Table of maximum gap near the Fermi level and defect formation energy for point defects in crystals that contain selenium

The table lists 19 point defects in crystals that contain selenium with their maximum gap near the Fermi level and defect formation energy. All values were calculated with PBEsol in Quantum ESPRESSO 7.5.

```
crystal       crystal structure                                                                                              defect  max. gap near the Fermi level (eV)  defect formation energy (eV)
GaCu2BSe4                   I-4                                                                    O interstitial, cell of 33 atoms                                0.97                          -1.2
BaSe                  rock salt                                                                    O interstitial, cell of 33 atoms                                1.88                          -1.0
Zn3CdSe2S2                 Cmm2                                                                 Zn-on-Cd antisite, cell of 32 atoms                                1.23                          -0.4
GeSb2Te3Se                    –                                                          Te-on-Se antisite, sheet, cell of 28 atoms                                0.27                           0.2
Zn3CdSeS3                  P3m1  Se-on-S antisite (next to 3 Cd and 1 Zn), +3% biaxial strain in the (0001) plane, cell of 32 atoms                                1.22                           0.3
Cd4Te2SeS                    Pm                                                                  Te-on-S antisite, cell of 32 atoms                                0.22                           0.4
Pb4TeSe2S                  C2/m                                                                  Te-on-S antisite, cell of 32 atoms                                0.28                           0.4
Zn4TeSe2S                    Pm                                                                    S interstitial, cell of 33 atoms                                1.05                           1.3
Pb2TeSe                    C2/m                                                Pb vacancy (next to 2 Se and 4 Te), cell of 23 atoms                                0.47                           1.9
Cd2TeSe                   P-4m2                                                                 Cd-on-Te antisite, cell of 32 atoms                                0.60                           2.2
NaSbTeSe                    R3m                                                                 Sb-on-Na antisite, cell of 28 atoms                                0.66                           2.2
Zn4Cd2Te3Se3               P3m1                                                          Zn vacancy (site 2 of 4), cell of 35 atoms                                0.35                           2.3
Cd6TeSe5                     R3                                                   Se-on-Cd antisite (site 3 of 4), cell of 24 atoms                                0.70                           2.6
ZnH4SeN2                   P2_1                                                                  N-on-Se antisite, cell of 32 atoms                                1.75                           3.4
Cd2SeS                      R3m                                                 Cd vacancy (next to 3 S and 1 Se), cell of 27 atoms                                0.90                           3.6
Zn2SeS                    P-4m2                                                                  Zn-on-S antisite, cell of 32 atoms                                1.15                           4.7
Ca6SeSO4                  P-3m1                                                  Ca vacancy (next to 3 O and 3 S), cell of 35 atoms                                1.43                           5.4
WSeS                          –                                                                  W vacancy, sheet, cell of 35 atoms                                0.82                           6.2
Ba3In2SeO5               P4/mmm                                                         Ba vacancy (12-fold site), cell of 32 atoms                                1.12                           7.4
```

The maximum gap near the Fermi level ranges from 0.22 eV for the Te-on-S antisite in Cd4Te2SeS to 1.88 eV for the O interstitial in BaSe. In this table, the defect formation energy does not follow the maximum gap near the Fermi level in any clear way. Split the table by whether the crystals contain tellurium. The 9 that do have a mean maximum gap near the Fermi level of 0.51 eV. The others average 1.25 eV.